This table summarises the volume per atom and maximum atomic spin moment of 16 crystals of space group P4/mmm. The values are not measured but were calculated with PBE in VASP. The column of mean atomic mass is obtained from the formula of each crystal rather than from the calculations.

```
crystal	volume per atom (Å³)	mean atomic mass (u)	max. spin moment of an atom (μB)
Ca2TaFeO6	12.3	41	3.1
CsNdTi2O6	12.7	47	2.8
Rb4FeSbCl12	31.1	52	3.9
AlFeNi6	11.2	54	2.9
Y5Co15C4	12.3	57	1.1
MnCoNi6	11.2	58	3.4
FeCo2SnC	11.4	61	1.3
FeNi2Ge	11.7	61	2.2
LiV8Ag3	15.1	62	0.0
ZnFe2Ge	12.2	62	0.8
TaAl2Fe4Ni5	11.9	63	2.1
Mn6GaPbC2	11.8	63	2.4
Fe4CoNi2Pd	12.2	63	2.8
Fe2PdRh	13.6	80	2.9
Nb2CoRu	15.3	86	1.3
AgIr	16.1	150	0.7
```

No clear relation between the volume per atom and the mean atomic mass is evident in this table.